## Crystals that contain germanium: elastic constant C33, transverse speed of sound and elastic constant C13

Calculations with MACE-MPA-0+D3(BJ) in MACE 0.3.16 gave elastic constant C33, transverse speed of sound and elastic constant C13 for 10 crystals that contain germanium, as tabulated below.

```
crystal     structure  C33 (GPa)  transverse speed of sound (km/s)  C13 (GPa)
Mg2SiGeN4         I-4        190                               4.9        143
MgGeO3            R32        328                               4.5         93
Ca2SiGeN4         I-4        127                               4.0        100
MgGeN2            R3m        299                               3.9         55
Sr2SiGeN4         I-4        148                               3.8         96
Ba2SiGeN4         I-4        114                               2.8         91
Zn4SiGeO8         I-4        169                               2.8        111
SiGeO4            I-4         69                               2.8         22
Hg2GeSnP4         I-4         95                               1.9         66
MgCu2GeTe4        I-4         59                               1.5         43
```

MgGeO3 has the highest elastic constant C33, 328 GPa, and MgCu2GeTe4 the lowest, 59 GPa. In most pairs of crystals, the one with the higher elastic constant C33 also has the higher transverse speed of sound.

Compare Zn4SiGeO8 and Ca2SiGeN4: Zn4SiGeO8 has the higher elastic constant C33 (169 GPa, 127 GPa), yet its transverse speed of sound of 2.8 km/s is lower than that of Ca2SiGeN4, 4.0 km/s. Mean elastic constant C33 is 219 GPa for the 4 crystals that contain magnesium and 120 GPa for the rest.